Calculated density of states near the Fermi level, mean nearest-neighbour distance and work function of films that contain aluminium

For this report I calculated the density of states near the Fermi level, mean nearest-neighbour distance and work function of 8 films that contain aluminium, using LDA in SIESTA 5.4.2, and the results are gathered in the table below.

| crystal | crystal structure | film | DOS within 0.2 eV of the Fermi level (states/eV per atom) | mean nearest-neighbour distance (Å) | work function (eV) |
|---|---|---|---|---|---|
| AlNi(110) | – | 14 Å, Al at the surface | 0.47 | 2.428 | 4.8 |
| Ti2Al5Ni7(110) | – | 14 Å, Ti at the surface | 0.53 | 2.440 | 4.0 |
| ZrAlRh2(110) | – | 8 Å, Zr at the surface | 0.67 | 2.563 | 3.8 |
| Al3Ir(11-20) | P6_3/mmc | 6.4 Å | 0.34 | 2.470 | 4.5 |
| Al2PtRh(110) | P4/mmm | 8.8 Å | 0.30 | 2.513 | 4.8 |
| AlFe2N3(110) | – | 9 Å, Al at the surface | 0.46 | 1.785 | 4.7 |
| AlFeRh2(110) | – | 8 Å, Fe at the surface | 0.74 | 2.497 | 4.9 |
| MgAl2Cu(001) | – | 14 Å, Al at the surface | 0.35 | 2.514 | 4.2 |

Of the crystals in the table, AlFeRh2(110) has the highest density of states near the Fermi level (0.74 states/eV per atom) and Al2PtRh(110) has the lowest density of states near the Fermi level (0.30 states/eV per atom). The work function and the density of states near the Fermi level do not appear to be related in any obvious way here. Averaged over the 3 crystals that contain rhodium, the density of states near the Fermi level is 0.57 states/eV per atom, compared with 0.43 states/eV per atom for the rest.